## Computed lattice parameter a and band gap of crystals of space group P31m

Below you will find lattice parameter a and band gap of 8 crystals of space group P31m. The numbers come from PBE+D3(BJ) calculations run in VASP 6.6.1. The mean atomic mass column is worked out from the formula and is not an output of the calculations.

| crystal | a (Å) | band gap (eV) | mean atomic mass (u) |
|---|---|---|---|
| Sb2I3Cl3 | 7.126 | 2.2 | 91.32 |
| Ca6P3Br2Cl | 7.318 | 1.9 | 44.05 |
| Ca6Sb3Br2Cl | 7.948 | 1.5 | 66.75 |
| Al4TeSe2S | 6.511 | 1.1 | 53.19 |
| Ga3In9TeSe9S2 | 6.857 | 0.4 | 89.38 |
| Hf3TeSe2S3 | 6.385 | 0.2 | 101.91 |
| Zn6P3Br2Cl | 6.880 | 0.0 | 56.70 |
| Hf3Te2SeS3 | 6.431 | 0.0 | 107.31 |

- In most cases a larger band gap goes along with a larger lattice parameter a.
- Sb2I3Cl3 and Ca6Sb3Br2Cl are a case where it does not hold. Sb2I3Cl3 has 2.2 eV for band gap and Ca6Sb3Br2Cl has 1.5 eV, yet the lattice parameter a of Sb2I3Cl3 is smaller, at 7.126 Å against 7.948 Å.
- If we split the table, the 4 crystals that contain selenium come to 0.4 eV on average for band gap, and the remaining ones to 1.4 eV.